Lattice parameter a, bulk modulus and formation energy for a set of crystals of space group Im-3m

This table holds the lattice parameter a, bulk modulus and formation energy that I calculated for 7 crystals of space group Im-3m. The calculations were done with LDA in GPAW.

```
crystal   a (Å)  bulk modulus (GPa)  formation energy (eV/atom)
Sc3Al4Ni  6.439                  96                      -0.358
Mg4AuRh3  6.170                 132                      -0.519
Nb7Au     6.464                 204                      -0.076
Al4Co3Os  5.713                 221                      -0.588
Al4CoOs3  5.883                 248                      -0.405
Al3Ru4Si  5.869                 249                      -0.674
Ta3Mo5    6.313                 265                      -0.162
```

I find the highest formation energy for Nb7Au (-0.076 eV/atom) and the lowest for Al3Ru4Si (-0.674 eV/atom). The formation energy and the lattice parameter a tend to rise together: a higher formation energy usually comes with a larger lattice parameter a. Al4Co3Os and Al3Ru4Si are an exception. Al4Co3Os has the higher formation energy (-0.588 eV/atom against -0.674 eV/atom). Yet its lattice parameter a is smaller, at 5.713 Å against 5.869 Å. The 4 crystals that contain aluminium have a mean formation energy of -0.506 eV/atom. The others have a mean of -0.252 eV/atom.